Point defects in crystals that contain oxygen: maximum gap near the Fermi level and maximum atomic spin moment

For 13 point defects in crystals that contain oxygen, the table gives the maximum gap near the Fermi level and maximum atomic spin moment as calculated with PBEsol in GPAW.

```json
[
  {"crystal": "NaRhO2", "crystal structure": "R-3m", "defect": "Rh-on-Na antisite, −3% biaxial strain in the (0001) plane, cell of 28 atoms", "max. gap near the Fermi level (eV)": 0.7, "max. spin moment of an atom (μB)": 1.37},
  {"crystal": "ScAlO3", "crystal structure": "R32", "defect": "Ti-doped, cell of 40 atoms", "max. gap near the Fermi level (eV)": 3.4, "max. spin moment of an atom (μB)": 0.62},
  {"crystal": "SrTiO3", "crystal structure": "I4/mcm", "defect": "Rh-doped, cell of 40 atoms", "max. gap near the Fermi level (eV)": 1.4, "max. spin moment of an atom (μB)": 0.54},
  {"crystal": "HfTiO4", "crystal structure": "Pc", "defect": "Ti vacancy, cell of 23 atoms", "max. gap near the Fermi level (eV)": 2.4, "max. spin moment of an atom (μB)": 0.49},
  {"crystal": "MgZnGeO4", "crystal structure": "Imma", "defect": "Ge vacancy, cell of 27 atoms", "max. gap near the Fermi level (eV)": 2.0, "max. spin moment of an atom (μB)": 0.28},
  {"crystal": "Ba3Sr3P4O16", "crystal structure": "C2/m", "defect": "Cl-doped, cell of 26 atoms", "max. gap near the Fermi level (eV)": 1.8, "max. spin moment of an atom (μB)": 0.26},
  {"crystal": "BaTiO3", "crystal structure": "P4mm", "defect": "Ti vacancy, cell of 29 atoms", "max. gap near the Fermi level (eV)": 2.5, "max. spin moment of an atom (μB)": 0.25},
  {"crystal": "MgZnCd2O4", "crystal structure": "Pm", "defect": "Mg vacancy, cell of 31 atoms", "max. gap near the Fermi level (eV)": 0.7, "max. spin moment of an atom (μB)": 0.17},
  {"crystal": "BiBrO", "crystal structure": "–", "defect": "Pb-doped, sheet, cell of 24 atoms", "max. gap near the Fermi level (eV)": 2.0, "max. spin moment of an atom (μB)": 0.17},
  {"crystal": "MgZnO2", "crystal structure": "P3m1", "defect": "Zn vacancy, cell of 35 atoms", "max. gap near the Fermi level (eV)": 1.9, "max. spin moment of an atom (μB)": 0.17},
  {"crystal": "Si2CO6", "crystal structure": "C2", "defect": "16.7% B", "max. gap near the Fermi level (eV)": 6.1, "max. spin moment of an atom (μB)": 0.13},
  {"crystal": "HfWO5", "crystal structure": "Pmm2", "defect": "5% N", "max. gap near the Fermi level (eV)": 0.3, "max. spin moment of an atom (μB)": 0.10},
  {"crystal": "YAlO3", "crystal structure": "R-3c", "defect": "25% Cd", "max. gap near the Fermi level (eV)": 4.2, "max. spin moment of an atom (μB)": 0.10}
]
```

No clear connection between the maximum gap near the Fermi level and the maximum atomic spin moment can be seen here.